# Lattice parameter a and formation energy of crystals of the CdI2 type

This table contains 10 crystals of the CdI2 type together with their lattice parameter a and formation energy, each calculated with PBE as implemented in CP2K.

| crystal | a (Å) | formation energy (eV/atom) |
|---|---|---|
| Co2Rh | 2.6161 | 0.0620 |
| Ni2Rh | 2.6205 | 0.0372 |
| TiNb2 | 4.6485 | 0.0002 |
| WMo2 | 4.4752 | −0.0008 |
| RhIr2 | 2.7257 | −0.0126 |
| NbMo2 | 4.5294 | −0.0848 |
| TiMo2 | 4.4372 | −0.1310 |
| SrSi2 | 3.9770 | −0.3169 |
| CaSi2 | 3.8900 | −0.3430 |
| Ta2C | 3.1111 | −0.7019 |

Among the listed crystals, the lattice parameter a is largest for TiNb2 (4.6485 Å) and smallest for Co2Rh (2.6161 Å). Within this table, the lattice parameter a cannot be inferred from the formation energy. The two show no clear trend. The mean lattice parameter a is 2.6541 Å over the 3 entries that contain rhodium and 4.1526 Å over all other entries.